Results for films that contain titanium: density of states near the Fermi level and work function

The table below lists the density of states near the Fermi level and work function of 9 films that contain titanium, calculated with BLYP in SIESTA. All structures were first relaxed with PBEsol and then used unchanged in the calculations.

```
crystal,crystal structure,film,DOS within 0.2 eV of the Fermi level (states/eV per atom),work function (eV)
TiNbO4(100),I-4m2,5.9 Å,0.38,3.2
TiVO4(010),Cmmm,13.0 Å,0.36,5.0
HfTi2N3(10-10),P-3m1,10.6 Å,0.45,3.3
ZrTiSi2(010),Pmc2_1,15.4 Å,0.63,3.1
ZrTiN2(110),P4/mmm,4.4 Å,0.53,1.7
Ti2O3(10-11),R-3c,6.3 Å,0.40,3.3
ZrTi4N5(100),C2/m,17.5 Å,0.40,3.2
HfTi2CN2(010),Imm2,6.5 Å,0.35,2.5
TiFeSb(110),half-Heusler,10.4 Å,0.97,3.4
```

In this table, the density of states near the Fermi level and the work function show no clear relationship. TiFeSb(110) tops the table for density of states near the Fermi level with 0.97 states/eV per atom, while HfTi2CN2(010) comes last with 0.35 states/eV per atom. The mean density of states near the Fermi level is 0.38 states/eV per atom among the 3 crystals that contain oxygen and 0.56 states/eV per atom among the rest.